# Point defects in crystals that contain sulfur: maximum gap near the Fermi level and outward shift of the neighbours

With VASP, the maximum gap near the Fermi level and outward shift of the neighbours were computed at the PBE level for 7 point defects in crystals that contain sulfur, which are collected in the following table.

| crystal | crystal structure | defect | max. gap near the Fermi level (eV) | mean outward shift of neighbours (Å) |
|---|---|---|---|---|
| Cd4HgS5 | R3m | S vacancy (site 3 of 5), cell of 29 atoms | 0.622 | −0.17 |
| Pb2SeS | R-3m | S-on-Se antisite, cell of 28 atoms | 0.483 | −0.06 |
| Cd3TeSeS | P3m1 | S vacancy (site 2 of 2), cell of 35 atoms | 0.533 | 0.08 |
| Zn2SeS | P-4m2 | Se-on-S antisite, cell of 32 atoms | 1.474 | 0.09 |
| NaS2 | I-42d | Na vacancy (6-fold site), cell of 23 atoms | 1.814 | 0.10 |
| Mg2ZnS3 | Immm | Mg vacancy, cell of 29 atoms | 1.684 | 0.11 |
| Cd4TeSe2S | P3m1 | Cd-on-Se antisite (site 2 of 2), cell of 32 atoms | 0.431 | 0.18 |

No clear relation between the outward shift of the neighbours and the maximum gap near the Fermi level is seen in this table. Of all entries, the Cd-on-Se antisite in Cd4TeSe2S has the largest outward shift of the neighbours, at 0.18 Å, and the S vacancy in Cd4HgS5 the smallest, at −0.17 Å.